I used VASP with PBE to calculate the densities for 8 crystals of the ReO3 type. The table gives the values I obtained. The mean atomic mass in the table is not a result of my calculations. It follows directly from the formula of each crystal.

\begin{tabular}{lrr}
\hline
crystal & density (g/cm³) & mean atomic mass (u) \\
\hline
Hf3N & 10.8 & 137.4 \\
TiSe3 & 3.9 & 71.2 \\
Pb3Se & 5.9 & 175.1 \\
TaC3 & 4.8 & 54.2 \\
SnO3 & 4.1 & 41.7 \\
OsI3 & 5.5 & 142.7 \\
WS3 & 4.5 & 70.0 \\
B3As & 2.4 & 26.8 \\
\hline
\end{tabular}

In general I found that a higher density goes together with a higher mean atomic mass, but not in every case. An example that breaks the pattern is TaC3 compared with TiSe3. Its density (4.8 g/cm³) is higher than that of TiSe3 (3.9 g/cm³), and still its mean atomic mass (54.2 u) is lower than the 71.2 u of TiSe3.

The lower density of TiSe3 compared with TaC3 comes from the larger room its atoms take up, 30.3 Å³ per atom against 18.6 Å³. This more than makes up for its heavier atoms, since density is mean atomic mass over volume per atom. I found the highest density for Hf3N, at 10.8 g/cm³, while the lowest belongs to B3As, at 2.4 g/cm³.